Properties of films that contain tungsten: work function and density of states near the Fermi level

For each of 14 films that contain tungsten, the table records the work function and density of states near the Fermi level as calculated with PBE in VASP.

| crystal | crystal structure | film | work function (eV) | DOS within 0.2 eV of the Fermi level (states/eV per atom) |
|---|---|---|---|---|
| Ta2W(001) | – | 10 Å, W at the surface | 4.039 | 1.45 |
| TiW2(100) | Fmmm | 9.5 Å | 4.072 | 1.19 |
| TiW5(010) | Cmmm | 6.7 Å | 4.912 | 0.92 |
| Zr3TiRuW2Si2(010) | – | 12 Å, Ti at the surface | 3.624 | 0.90 |
| TaW(010) | – | 12 Å, Ta at the surface | 4.764 | 0.83 |
| Ta3Nb2W5(010) | – | 12 Å, Nb at the surface | 4.613 | 0.81 |
| WMo(010) | Cmmm | 18.0 Å | 4.606 | 0.66 |
| PtW2Si2Ge(110) | – | 9 Å, Pt at the surface | 4.948 | 0.65 |
| CoWP(001) | Pnma | 10.1 Å | 4.324 | 0.64 |
| WMoN(110) | P2/m | 9.9 Å | 4.072 | 0.59 |
| TaWSi2GeC(100) | – | 8 Å, C at the surface | 4.511 | 0.53 |
| TaNbWGe6(001) | – | 14 Å, W at the surface | 4.602 | 0.52 |
| Ta2W3N5(11-20) | – | 7 Å, Ta at the surface | 4.431 | 0.49 |
| InW2N3(10-10) | – | 8 Å, In at the surface | 3.669 | 0.42 |

Across the table, the density of states near the Fermi level does not follow the work function in any evident way. Of the crystals listed, PtW2Si2Ge(110) has the largest work function, at 4.948 eV, and Zr3TiRuW2Si2(010) the smallest, at 3.624 eV. Close agreement in work function between Zr3TiRuW2Si2(010) and InW2N3(10-10) (3.624 eV against 3.669 eV) is not matched in density of states near the Fermi level, where the values are 0.90 states/eV per atom and 0.42 states/eV per atom.